### How crystals that contain sulfur compare: effective hole mass and band gap

We calculated the effective hole mass and band gap of 7 crystals that contain sulfur. The method was TASK, and the program was VASP 6.6.1. The results fill the table below. The structures themselves were not relaxed here. That was done before, with r2SCAN+D3(BJ).

```
crystal	hole mass (mₑ)	band gap (eV)
Ga2SeS (Cm)	0.38	1.916
In2SeS (Cm)	0.41	2.010
Al2SeS (Cm)	0.56	2.493
W3Se5S (Cm)	0.75	1.343
ZrHfS4 (P-3m1)	0.88	1.637
Si3GeS8 (I-42m)	0.92	2.063
H3C3S (P2_1/c)	0.93	1.972
```

Knowing the band gap of a crystal in this table tells you little about its effective hole mass. Take the series Al2SeS 2.493 eV, Ga2SeS 1.916 eV, In2SeS 2.010 eV. One element goes down its group, but the band gap follows no steady direction. Compare In2SeS and H3C3S. Their band gap barely differs: 2.010 eV against 1.972 eV. Their effective hole mass does: 0.41 mₑ against 0.93 mₑ. The band gap ranges from 1.343 eV for W3Se5S up to 2.493 eV for Al2SeS.